Results: densities of crystals that contain indium

This page collects the densities of 10 crystals that contain indium, as calculated with PBEsol+D3 in SIESTA. The column for mean atomic mass is derived from the formula alone and is not a calculated result.

```
crystal	structure	density (g/cm³)	mean atomic mass (u)
Ga3In2As5	I-4m2	5.43	81
AlGaIn2As4	R3m	5.13	78
AlGaIn2Se6	P-6m2	5.44	80
In3AsP2	C222	5.07	80
In8Sb7As	Fmm2	5.70	115
InS	Pnnm	5.43	73
In4Se3S	P3m1	5.50	91
GaInAsP	Cm	5.03	73
GaInSbP	I-4m2	5.20	84
InSe	Pnnm	6.37	97
```

There is a general tendency here: where the mean atomic mass is higher, the density is usually higher as well. This does not hold for In3AsP2 and InS. The mean atomic mass of In3AsP2 is higher (80 u against 73 u), but its density of 5.07 g/cm³ is lower than the 5.43 g/cm³ of InS. Why is In3AsP2 less dense than InS when its atoms are heavier? Its volume per atom is 26.296 Å³, against 22.457 Å³ for InS, and that is what decides it. Another counter-example: although GaInSbP has a higher mean atomic mass than AlGaIn2Se6 (84 u and 80 u respectively), its density is lower, at 5.20 g/cm³ compared with 5.44 g/cm³. Although the atoms of GaInSbP are heavier, it is the less dense of the two because they take up more room (26.919 Å³ per atom against 24.408 Å³ for AlGaIn2Se6). The density is highest for InSe and lowest for GaInAsP, at 6.37 g/cm³ and 5.03 g/cm³ respectively. The 3 crystals that contain selenium have a mean density of 5.77 g/cm³, compared with 5.28 g/cm³ for the rest.